Fermi velocity and density of states near the Fermi level computed for a set of crystals of space group P4/mmm

This table holds the Fermi velocity and density of states near the Fermi level for 21 crystals of space group P4/mmm. None of it is measured: the numbers were computed with r2SCAN, using VASP. Before these calculations, all structures had been relaxed with PBEsol.

| crystal | mean Fermi velocity (×10⁵ m/s) | DOS within 0.2 eV of the Fermi level (states/eV per atom) |
|---|---|---|
| CaCuO2 | 6.89 | 0.2 |
| CuAu | 11.62 | 0.3 |
| TaNbC2 | 9.10 | 0.3 |
| NbCo2Ni | 3.65 | 0.3 |
| In2TeS | 9.47 | 0.3 |
| ZrNbCN | 8.16 | 0.4 |
| TiNbCN | 7.52 | 0.4 |
| MnAl2Cu | 5.33 | 0.4 |
| LuPtSn2 | 7.48 | 0.4 |
| Al2CoCu | 4.44 | 0.5 |
| ZrVC2 | 4.25 | 0.5 |
| Tl2BiSb | 6.74 | 0.5 |
| TiWN2 | 6.52 | 0.5 |
| In2SbN | 5.36 | 0.5 |
| Sc2ZnSi | 3.21 | 0.6 |
| Sr2CoAg | 3.47 | 0.6 |
| CoIrSi2 | 3.64 | 0.7 |
| InPt2Ir | 5.09 | 0.7 |
| Zr2AgPt | 3.95 | 0.9 |
| Zr2NiPt | 4.21 | 1.0 |
| LiErAg2 | 2.48 | 1.4 |

There is a rough trend in the table: a higher density of states near the Fermi level mostly comes with a lower Fermi velocity. An exception to watch for is Tl2BiSb. Its density of states near the Fermi level of 0.5 states/eV per atom is above the 0.3 states/eV per atom of NbCo2Ni, and still its Fermi velocity (6.74 ×10⁵ m/s) is higher than that of NbCo2Ni (3.65 ×10⁵ m/s). The Fermi velocity ranges from 2.48 ×10⁵ m/s for LiErAg2 up to 11.62 ×10⁵ m/s for CuAu. If we take only the 3 crystals that contain silver, the Fermi velocity averages 3.30 ×10⁵ m/s. Over the remaining crystals it averages 6.26 ×10⁵ m/s.